### Properties of films with (11-20) faces: ionisation energy, surface energy and electron affinity

Listed here are 9 films with (11-20) faces with their ionisation energy, surface energy and electron affinity. The values were calculated with PBE, using VASP 6.6.1.

```
crystal,crystal structure,film,ionisation energy (eV),surface energy (J/m²),electron affinity (eV)
ZnSe(11-20),wurtzite,10.1 Å,5.800,0.27,3.897
CaZn2Sb2(11-20),P-3m1,4.5 Å,4.629,0.39,3.350
Na3Li3Bi2(11-20),P-6m2,7.8 Å,3.659,0.34,3.612
HgGeAsN(11-20),P3m1,5.8 Å,4.795,0.35,4.740
Li2ZnCdP2(11-20),R3m,4.2 Å,4.208,0.48,2.783
PbSnS2(11-20),R-3m,4.2 Å,4.750,0.12,3.249
Li2ICl(11-20),R-3m,8.0 Å,6.023,0.08,2.080
Al2Ga2InSb5(11-20),R3m,8.9 Å,4.687,0.43,3.937
GaInAs2(11-20),P3m1,4.2 Å,5.399,0.33,3.643
```

At one end of the range stands Li2ICl(11-20), with an ionisation energy of 6.023 eV. At the other stands Na3Li3Bi2(11-20), with 3.659 eV. A higher surface energy generally goes with a lower ionisation energy in this table, with some exceptions. One exception is Al2Ga2InSb5(11-20): its surface energy of 0.43 J/m² is higher than the 0.34 J/m² of Na3Li3Bi2(11-20), but its ionisation energy, 4.687 eV, is higher than that of Na3Li3Bi2(11-20), 3.659 eV.